For 19 crystals that contain iodine, the band gaps were calculated with PBEsol, using VASP, and are listed in the table. Structural relaxation was done beforehand, with PBE. The mean atomic mass comes from the formula of each crystal rather than from the calculations.

| crystal | mean atomic mass (u) | band gap (eV) |
|---|---|---|
| CuRu2P2I2 (F-43m) | 83.1 | 0.000 |
| CsTlI3 (Fm-3m) | 143.6 | 0.000 |
| MnHgPI (P3m1) | 103.4 | 0.000 |
| Mn2PI (Cm) | 66.9 | 0.000 |
| AlCu2IN2 (I-4m2) | 51.5 | 0.000 |
| MnZnPI (Cm) | 69.5 | 0.000 |
| K2INO8 (I-4m2) | 28.9 | 0.000 |
| Ni2AsI (P-6m2) | 79.8 | 0.000 |
| Cs2SnI6 (Fm-3m) | 127.3 | 0.201 |
| Cs4NbBiI12 (R-3m) | 130.9 | 0.375 |
| Cs2RbSn3I9 (P-3m1) | 123.3 | 0.406 |
| CsGeI3 (P4/mbm) | 117.2 | 0.595 |
| CsPbI3 (P4/mbm) | 144.2 | 1.510 |
| Na3CuI4 (R-3m) | 80.0 | 1.657 |
| CsMnI3 (P6_3/mmc) | 113.7 | 1.783 |
| Tl3I2Br (P-6m2) | 157.8 | 1.891 |
| Na5I2Cl3 (C2/m) | 47.5 | 3.327 |
| RbKIBr (P4/mmm) | 82.8 | 3.856 |
| SrIF (P4/nmm) | 77.8 | 4.155 |

The band gap does not follow the mean atomic mass in any clear way across this set. For CuRu2P2I2 and RbKIBr, the mean atomic mass is almost the same (83.1 u against 82.8 u), whereas the band gap differs clearly (0.000 eV against 3.856 eV).